This table holds calculated minimum direct gaps for 11 crystals of space group P3m1. The method was G0W0@PBE, run in VASP. The crystal structures were relaxed beforehand with PBEsol. Unlike the other columns, the mean atomic mass is fixed by the formula. It was not calculated.

| crystal | minimum direct gap (eV) | mean atomic mass (u) |
|---|---|---|
| ScAlO3 | 5.46 | 24.0 |
| Al4AsP3 | 2.87 | 34.5 |
| Sc2AlInN4 | 2.58 | 36.0 |
| LaYSc2O6 | 5.41 | 41.4 |
| Al2InAsP2 | 2.43 | 50.9 |
| MgZnCd2S4 | 2.65 | 55.3 |
| NaLi5Bi2 | 1.14 | 59.5 |
| Cu2BrCl | 1.47 | 60.6 |
| CaMg2BiP | 1.27 | 65.7 |
| CaZnTeSe | 2.47 | 78.0 |
| BaTiTe3 | 0.93 | 113.6 |

The mean atomic mass tends to fall as the minimum direct gap rises. It is mostly lower where the minimum direct gap is larger. CaZnTeSe is an exception. Its minimum direct gap is larger than that of NaLi5Bi2, 2.47 eV against 1.14 eV. Yet its mean atomic mass is higher, 78.0 u against 59.5 u. Split the table in two. The 3 crystals that contain scandium average 4.48 eV in minimum direct gap. The others average 1.90 eV.